## Calculated mean nearest-neighbour distance, elastic constant C12 and Debye temperature for crystals of space group P2_13

Calculated quantities: mean nearest-neighbour distance, elastic constant C12 and Debye temperature. Set: 8 crystals of space group P2_13. Method: PET-OMat-S. Program: UPET 0.3.1.

```
crystal  mean nearest-neighbour distance (Å)  C12 (GPa)  elastic Debye temperature (K)
BaPtBi                                  2.91      40.34                          111.3
AuSnSb                                  2.80      60.71                          146.9
AlPt                                    2.62     131.47                          330.3
NiSi                                    2.36     160.35                          375.2
RhSi                                    2.50     167.05                          447.3
RuSi                                    2.38     157.38                          460.5
CoSi                                    2.31     146.01                          625.3
FeSi                                    2.27     137.07                          692.9
```

Crystals with a larger mean nearest-neighbour distance mostly have a lower Debye temperature. Compare RhSi (mean nearest-neighbour distance 2.50 Å, Debye temperature 447.3 K) with NiSi (mean nearest-neighbour distance 2.36 Å, Debye temperature 375.2 K). Here the crystal with the larger mean nearest-neighbour distance has the higher Debye temperature. The 5 crystals that contain silicon have a mean Debye temperature of 520.2 K. The others have a mean of 196.2 K.